## Table of density and lattice parameter a for crystals of space group Pa-3 that contain oxygen

Below are the density and lattice parameter a of 7 crystals of space group Pa-3 that contain oxygen. All values come from HSE06 calculations run in the unnamed code.

<table>
<tr><th>crystal</th><th>density (g/cm³)</th><th>a (Å)</th></tr>
<tr><td>HgO2</td><td>9.4</td><td>5.4710</td></tr>
<tr><td>SnO2</td><td>7.6</td><td>5.0866</td></tr>
<tr><td>NbO2</td><td>6.5</td><td>5.0281</td></tr>
<tr><td>CdO2</td><td>6.4</td><td>5.3182</td></tr>
<tr><td>ZnO2</td><td>5.5</td><td>4.8853</td></tr>
<tr><td>SiO2</td><td>4.6</td><td>4.4294</td></tr>
<tr><td>MgO2</td><td>3.3</td><td>4.8336</td></tr>
</table>

As a rule of thumb for this table, the larger the lattice parameter a, the higher the density, although the trend is not strict. For CdO2 against SnO2 it works the other way: the larger lattice parameter a belongs to CdO2 (5.3182 Å against 5.0866 Å), but the density of CdO2 is lower (6.4 g/cm³ against 7.6 g/cm³). For the density, the range runs from 3.3 g/cm³ for MgO2 up to 9.4 g/cm³ for HgO2. For the series ZnO2 5.5 g/cm³, CdO2 6.4 g/cm³, HgO2 9.4 g/cm³, replacing the element with the next one down the group raises the density every time.